The table lists the degree of spin polarisation near the Fermi level and net spin moment per atom of 8 crystals that contain lead. All values were calculated with r2SCAN in the unnamed plane-wave code. Before these calculations, all structures had been relaxed with PBEsol.

| crystal | degree of spin polarisation (%) | net moment per atom (μB) |
|---|---|---|
| VPb2SbO6 (P4/mmm) | 84 | 0.176 |
| ZrRu2PbO6 (P4/mmm) | 80 | 0.203 |
| VPb2AsO6 (P4/mmm) | 73 | 0.121 |
| Y2MnIrPb2 (P-4m2) | 68 | 0.690 |
| Y2MnFePb2 (P-4m2) | 62 | 1.091 |
| Y2MnCoPb2 (P-4m2) | 50 | 0.851 |
| Sr2Mn2ZnPb3 (I4mm) | 22 | 0.864 |
| Y2MnNiPb2 (P-4m2) | 2 | 0.799 |

The net spin moment per atom is largest for Y2MnFePb2 (1.091 μB). It is smallest for VPb2AsO6 (0.121 μB). The net spin moment per atom and the degree of spin polarisation near the Fermi level tend to move in opposite directions. A larger net spin moment per atom mostly comes with a lower degree of spin polarisation near the Fermi level. Compare Y2MnFePb2 with Y2MnNiPb2. The net spin moment per atom of Y2MnFePb2 is larger, 1.091 μB against 0.799 μB. But the degree of spin polarisation near the Fermi level of Y2MnFePb2 is higher, 62 % against 2 %. The 3 crystals that contain oxygen have a mean net spin moment per atom of 0.167 μB. The others have a mean of 0.859 μB.